This table holds densities of states near the Fermi level of 10 crystals of space group P6/mmm. None of it is measured. I calculated everything with LDA in VASP. All structures had been relaxed with r2SCAN first. The mean atomic mass follows from the formula alone.

| crystal | DOS within 0.2 eV of the Fermi level (states/eV per atom) | mean atomic mass (u) |
|---|---|---|
| ZrB2 | 0.1 | 37.61 |
| AlB2 | 0.1 | 16.20 |
| LiC6 | 0.2 | 11.29 |
| NbB2 | 0.3 | 38.18 |
| RhPb | 0.4 | 155.06 |
| VB2 | 0.4 | 24.19 |
| LuRu3B2 | 0.6 | 83.30 |
| CeIr5 | 1.3 | 183.54 |
| YIr5 | 1.3 | 175.00 |
| LaIr5 | 1.3 | 183.34 |

Mean density of states near the Fermi level: 1.3 states/eV per atom for the 3 crystals that contain iridium, 0.3 states/eV per atom for the rest. The density of states near the Fermi level and the mean atomic mass tend to rise together in this table. One exception: LiC6 has a higher density of states near the Fermi level than ZrB2, 0.2 states/eV per atom against 0.1 states/eV per atom, but its mean atomic mass is lower, 11.29 u against 37.61 u.